Density and mean nearest-neighbour distance of crystals of space group Immm

The following 16 crystals of space group Immm were calculated with SevenNet-l3i5 in SevenNet, and the table reports their density and mean nearest-neighbour distance. The mean atomic mass column follows from the formula of each crystal and is included for reference.

```
crystal    density (g/cm³)  mean nearest-neighbour distance (Å)  mean atomic mass (u)
Sc6GaN7               4.58                               2.2235                    31
Ta3CrO8               8.30                               2.0130                    60
Pb3TeSe2              7.89                               3.1223                   151
Sn3PbSeS3             5.87                               2.9459                    92
TiSi2                 4.06                               2.6415                    35
HfV3O8                5.81                               1.9312                    38
Li9BiSb2              3.95                               2.8458                    43
Hf2NbN3              11.86                               2.2359                    82
GaSnF5                4.12                               1.9765                    40
HfNb3O8               6.52                               2.0584                    49
Ti2NbVO8              4.55                               1.9863                    31
TiNbSi2               5.29                               2.6219                    49
HfTa3O8               9.61                               2.0437                    71
Hf2TiSnO8             7.39                               2.0307                    54
Mg5Zn2S7              3.21                               2.5908                    34
ZrTi2N3               6.03                               2.1436                    38
```

There is a general tendency for the density to increase along with the mean atomic mass, with some departures from it. Li9BiSb2 and Sc6GaN7 run counter to this tendency. Li9BiSb2 has the higher mean atomic mass of the two, 43 u against 31 u, but a lower density, 3.95 g/cm³ against 4.58 g/cm³.

Density is mean atomic mass over volume per atom. For Li9BiSb2, the volume per atom of 18.05 Å³ exceeds the 11.32 Å³ of Sc6GaN7 by enough to make Li9BiSb2 the less dense of the two, even though its atoms are heavier. A consistent increase of the density is seen down the group: HfV3O8 5.81 g/cm³, HfNb3O8 6.52 g/cm³, HfTa3O8 9.61 g/cm³.